## Calculated change in volume per atom and maximum atomic spin moment of point defects in crystals that contain iron

Using VASP 6.6.1 with r2SCAN, I calculated the change in volume per atom and maximum atomic spin moment of 10 point defects in crystals that contain iron, and these are the values.

| crystal | crystal structure | defect | change in volume (%) | max. spin moment of an atom (μB) |
|---|---|---|---|---|
| Ba2NbFeO6 | P4/mmm | 16.7% Cl | 21.0 | 3.660 |
| MnFe2Ni9 | Cmmm | 5.56% Ag | 2.8 | 3.723 |
| FeCo2Si | Heusler | Pt-doped, cell of 32 atoms | 2.3 | 3.121 |
| BaAl9Fe2 | P6/mmm | Mn-doped, cell of 24 atoms | 1.7 | 2.399 |
| GaFe3 | Fm-3m | 12.5% Sn | 1.6 | 2.691 |
| MnFeCo3Ni3 | P4mm | 8.33% Pd | 1.5 | 3.523 |
| FePd3 | Cu3Au type | 25% Mn | 0.7 | 4.119 |
| FeCo3Ni3Pt | P4mm | 16.7% Cu, −1.5% biaxial strain in the (001) plane | -0.6 | 3.008 |
| BiFeO3 | R3c | Co-doped, cell of 30 atoms | -0.6 | 3.954 |
| Fe3Ni5Pt4 | Pmmm | 12.5% Zn | -0.8 | 3.356 |

The change in volume per atom and the maximum atomic spin moment do not appear to be related in any clear way here. At the top of the range in change in volume per atom is Ba2NbFeO6 with 16.7% Cl with 21.0 %, at the bottom Fe3Ni5Pt4 with 12.5% Zn with -0.8 %.